Calculated distance to the site's neighbours, density of states near the Fermi level and change in volume per atom for point defects in crystals that contain carbon

We calculate the distance to the site's neighbours, density of states near the Fermi level and change in volume per atom of 6 point defects in crystals that contain carbon with PBE, running VASP, and collect the results in this table.

```
crystal   crystal structure                      defect  mean distance to neighbours (Å)  DOS within 0.4 eV of the Fermi level (states/eV per atom)  change in volume (%)
V2CN                 P4/mmm                       25% B                           2.1388                                                        0.6                  1.08
Ti2C                  Fd-3m                     12.5% B                           2.1631                                                        0.6                  1.01
Ti3AlC2            P6_3/mmc                       25% B                           2.2084                                                        0.5                  2.24
TaVC2                  R-3m                      25% Hf                           2.2397                                                        0.4                  1.21
Zr3HfCN3                R3m  Ta-doped, cell of 32 atoms                           2.2788                                                        0.3                 −0.91
TaAlSiC                 R3m  Ge-doped, cell of 28 atoms                           2.9311                                                        0.3                  0.56
```

The distance to the site's neighbours ranges from 2.1388 Å for V2CN with 25% B to 2.9311 Å for Ge-doped TaAlSiC. The data show a tendency for the density of states near the Fermi level to fall as the distance to the site's neighbours rises, so crystals with a larger distance to the site's neighbours mostly show a lower density of states near the Fermi level.